# Computed volume per atom and formation energy of crystals that contain titanium

The table lists the volume per atom and formation energy of 7 crystals that contain titanium, calculated with MACE-MPA-0 in MACE 0.3.16.

| crystal | volume per atom (Å³) | formation energy (eV/atom) |
|---|---|---|
| ZrTiSi3Ge (C2) | 15.7 | −0.479 |
| Hf3TiNi4Si4 (P-43m) | 15.6 | −0.756 |
| Ti3W2Si3 (P6_3/mcm) | 15.3 | −0.589 |
| TiNiGe (half-Heusler) | 15.2 | −0.628 |
| SrCaTi2O6 (R3) | 13.0 | −3.239 |
| BaHfTi2O6 (R32) | 12.4 | −2.991 |
| HfTiO4 (P4/mmm) | 10.2 | −3.274 |

The calculations placed ZrTiSi3Ge at the top of the range in formation energy, with −0.479 eV/atom, and HfTiO4 at the bottom, with −3.274 eV/atom. Crystals with a larger volume per atom mostly showed a higher formation energy as well.

The tendency did not hold for Hf3TiNi4Si4 compared with Ti3W2Si3: with a larger volume per atom (15.6 Å³ against 15.3 Å³), Hf3TiNi4Si4 had a lower formation energy, −0.756 eV/atom against −0.589 eV/atom. The 3 crystals that contain oxygen had a mean formation energy of −3.168 eV/atom, compared with −0.613 eV/atom for the others.